Calculated density and volume per atom of crystals that contain lutetium

We calculated the density and volume per atom of 12 crystals that contain lutetium using PET-MAD-S 1.6 as implemented in UPET, and the results are collected in the following table. Unlike the other columns, the mean atomic mass was obtained from the formula rather than from the calculations.

| crystal | density (g/cm³) | volume per atom (Å³) | mean atomic mass (u) |
|---|---|---|---|
| LuTiClO3 (C2/m) | 5.9 | 14.478 | 51.05 |
| LuNbO4 (P-4m2) | 8.3 | 11.033 | 55.31 |
| LuGaIn2O6 (R3) | 7.9 | 12.049 | 57.03 |
| LuGaO3 (P6_3/mmc) | 8.2 | 11.853 | 58.54 |
| LaLuY2N3F3 (Pm) | 6.3 | 15.533 | 59.07 |
| Ba2LuCu3O6 (P4/mmm) | 7.0 | 14.558 | 61.36 |
| Lu4S5O (C2) | 6.7 | 21.599 | 87.62 |
| LuMg (CsCl type) | 6.5 | 25.492 | 99.64 |
| Lu3AlC (Pm-3m) | 9.1 | 20.670 | 112.78 |
| LuTa2BiSe8 (Cm) | 6.8 | 27.836 | 114.80 |
| LuInPd (P-62m) | 10.6 | 20.627 | 132.07 |
| LuZrAu4 (C2/m) | 15.2 | 19.248 | 175.68 |

Across the table, the volume per atom generally follows the mean atomic mass: where the mean atomic mass is higher, the volume per atom is usually larger too. For LuZrAu4 and LuMg the tendency does not hold. With 175.68 u, the mean atomic mass of LuZrAu4 is higher than the 99.64 u of LuMg, yet its volume per atom, 19.248 Å³, is smaller than 25.492 Å³. A mean volume per atom of 14.262 Å³ is found for the 6 crystals that contain oxygen, against 21.568 Å³ for the remaining crystals. Among the crystals in the table, LuTa2BiSe8 has the largest volume per atom (27.836 Å³), whereas LuNbO4 has the smallest (11.033 Å³). Lu3AlC and LuTa2BiSe8 are almost equal in mean atomic mass, at 112.78 u and 114.80 u, but their volumes per atom of 20.670 Å³ and 27.836 Å³ are clearly distinct.